The values in the table are not measured but calculated: band gaps for 8 crystals that contain cadmium, obtained with HSE06 in the unnamed code. No calculation is needed for the mean atomic mass, which is determined by the formula alone.

| crystal | mean atomic mass (u) | band gap (eV) |
|---|---|---|
| Cd2TeSe (P-4m2) | 107.85 | 1.3 |
| CdCl2 (R-3m) | 61.10 | 4.8 |
| CdS (Fm-3m) | 72.23 | 1.2 |
| TlCdF3 (cubic perovskite) | 74.76 | 5.4 |
| CdAs2 (I4_122) | 87.42 | 0.9 |
| CdGeAs2 (I-42d) | 83.72 | 0.5 |
| Cd2SO (P4/mmm) | 68.22 | 1.1 |
| CdSe (wurtzite) | 95.69 | 1.6 |

If we sort the crystals by band gap, the mean atomic mass goes up and down without a clear pattern. In this set, no crystal has a band gap above that of TlCdF3 (5.4 eV), and none has one below that of CdGeAs2 (0.5 eV).